### Band gaps of crystals of four elements

Using WC in SIESTA 5.4.2, band gaps were calculated for 6 crystals of four elements, and the table gives the results. The crystal structures were relaxed beforehand with another method, PBEsol. The mean atomic mass is not a result of the calculations but follows directly from the formula.

| crystal | structure | mean atomic mass (u) | band gap (eV) |
|---|---|---|---|
| Li16Ta2N8O | R-3 | 22.3 | 3.41 |
| ZrTi2PbO6 | P4/mmm | 49.0 | 0.00 |
| AlWAsC | P3m1 | 74.4 | 0.00 |
| HfWSiC | R3m | 100.6 | 0.00 |
| AlGa2Sb2As | Imm2 | 80.8 | 0.23 |
| Mg4ZrTiO8 | C2/m | 26.0 | 2.98 |

For the 3 crystals that contain oxygen, the mean band gap comes to 2.13 eV. The other crystals give a mean of 0.08 eV. In most cases, the band gap is smaller where the mean atomic mass is higher. Compare AlGa2Sb2As with ZrTi2PbO6: AlGa2Sb2As has the higher mean atomic mass, 80.8 u against 49.0 u, and still its band gap (0.23 eV) is larger than that of ZrTi2PbO6 (0.00 eV).